## Mean nearest-neighbour distance and bulk modulus for a set of crystals that contain cadmium

The values below are calculated, not measured. They give the mean nearest-neighbour distance and bulk modulus of 10 crystals that contain cadmium, from PBEsol runs in VASP 6.6.1.

| crystal | mean nearest-neighbour distance (Å) | bulk modulus (GPa) |
|---|---|---|
| CaCd3O4 (Pm-3m) | 2.360 | 137 |
| ZrCdO3 (R3c) | 2.090 | 177 |
| SrCd2As2 (P-3m1) | 2.797 | 53 |
| ZnCd3TeSe2S (Amm2) | 2.554 | 51 |
| Cd3Pd2 (P-3m1) | 2.725 | 102 |
| Mg3CdS4 (P-43m) | 2.455 | 59 |
| Zn3CdTe3Se (Pmm2) | 2.562 | 51 |
| Ga3InCd2O8 (R-3m) | 2.046 | 160 |
| BeCd2HgTe4 (Pmm2) | 2.628 | 45 |
| CdAl2O4 (Imma) | 1.889 | 190 |

The table shows a trend. When the bulk modulus is higher, the mean nearest-neighbour distance is mostly smaller. Among the departures from this tendency is Cd3Pd2. Its bulk modulus of 102 GPa exceeds the 51 GPa of ZnCd3TeSe2S, whereas its mean nearest-neighbour distance (2.725 Å) is larger than the 2.554 Å found for ZnCd3TeSe2S. The bulk modulus ranges from 45 GPa for BeCd2HgTe4 to 190 GPa for CdAl2O4. The bulk modulus averages 166 GPa over the 4 crystals that contain oxygen. Over the other crystals it averages 60 GPa. Keep in mind that these calculations do not show whether every crystal can be made. Some exist only on paper.